## Films that contain phosphorus, computed density of states near the Fermi level and maximum atomic spin moment

This entry records calculated density of states near the Fermi level and maximum atomic spin moment for 6 films that contain phosphorus. All values were obtained with WC as implemented in FLEUR. Prior to these calculations, all structures had been relaxed using PBEsol.

| crystal | crystal structure | film | DOS within 0.2 eV of the Fermi level (states/eV per atom) | max. spin moment of an atom (μB) |
|---|---|---|---|---|
| V3P2Se(10-10) | – | 8 Å, Se at the surface | 1.02 | 0.0 |
| V3P2S(10-10) | – | 8 Å, S at the surface | 0.98 | 0.3 |
| V3AsP2(10-10) | – | 8 Å, As at the surface | 0.93 | 0.4 |
| GdZr2P3(001) | – | 8 Å, Zr at the surface | 0.43 | 6.9 |
| GdP(001) | rock salt | 17.0 Å | 0.10 | 7.0 |
| GdY2P3(001) | – | 8 Å, Y at the surface | 0.09 | 7.0 |

V3P2Se(10-10) shows the highest density of states near the Fermi level, 1.02 states/eV per atom, whereas GdY2P3(001) shows the lowest, 0.09 states/eV per atom. A larger maximum atomic spin moment generally goes together with a lower density of states near the Fermi level in this table. For the 3 entries that contain vanadium, the density of states near the Fermi level averages 0.98 states/eV per atom. The remaining entries average 0.21 states/eV per atom.